Below are the longitudinal speed of sound, elastic constant C44 and elastic constant C11 of 20 crystals that contain tungsten. They were calculated, not measured. The method was PET-OMat-S, and the program was UPET. Unlike the other columns, the mean atomic mass is fixed by the formula.

```
crystal    structure  mean atomic mass (u)  longitudinal speed of sound (km/s)  C44 (GPa)  C11 (GPa)
WSi4C5           R3m                    36                                 8.5        100        416
WO3        ReO3 type                    58                                 7.6         68        590
ScWC2       P6_3/mmc                    63                                 6.9        138        479
Ti2AlW2C3       P3m1                    66                                 6.6        143        397
NbCrW2N4        P3m1                    71                                 6.8        151        536
Ni8W          I4/mmm                    73                                 5.6        131        368
HfTi2W3N6       P3m1                    76                                 6.8        207        507
WMoN2           I4mm                    77                                 5.9         60        527
Ta2Nb2WB5       R-3m                    79                                 6.5        196        449
ZrWSiN           R3m                    79                                 4.6         22        180
VW2Si3Ge3       I4mm                    80                                 6.2        148        297
HfV2WN2         P4mm                    82                                 6.0        102        389
HfWCN           P3m1                    97                                 6.3        150        579
TiCuW         P4/nmm                    98                                 5.1         84        266
WN          wurtzite                    99                                 5.5         65        403
Ba2CuWSe6       I4/m                   100                                 3.1          5        104
HfWB            P3m1                   124                                 4.6         73        332
W5Ge3       P6_3/mcm                   142                                 4.4         48        304
TaNbW2         F-43m                   160                                 4.6         65        331
TaReW2         F-43m                   184                                 5.0        128        484
```

No crystal in the table exceeds the longitudinal speed of sound of WSi4C5, which is 8.5 km/s. None falls below that of Ba2CuWSe6, which is 3.1 km/s. Crystals with a higher longitudinal speed of sound mostly have a lower mean atomic mass.

HfWCN does not fit this pattern when set beside Ni8W. Its longitudinal speed of sound is higher, 6.3 km/s against 5.6 km/s. Its mean atomic mass is higher, 97 u against 73 u. Taken together, the 4 crystals that contain carbon average 7.1 km/s in longitudinal speed of sound. The remaining crystals average 5.5 km/s. TiCuW and TaReW2 are close in longitudinal speed of sound, with 5.1 km/s and 5.0 km/s. They are far apart in mean atomic mass, with 98 u and 184 u.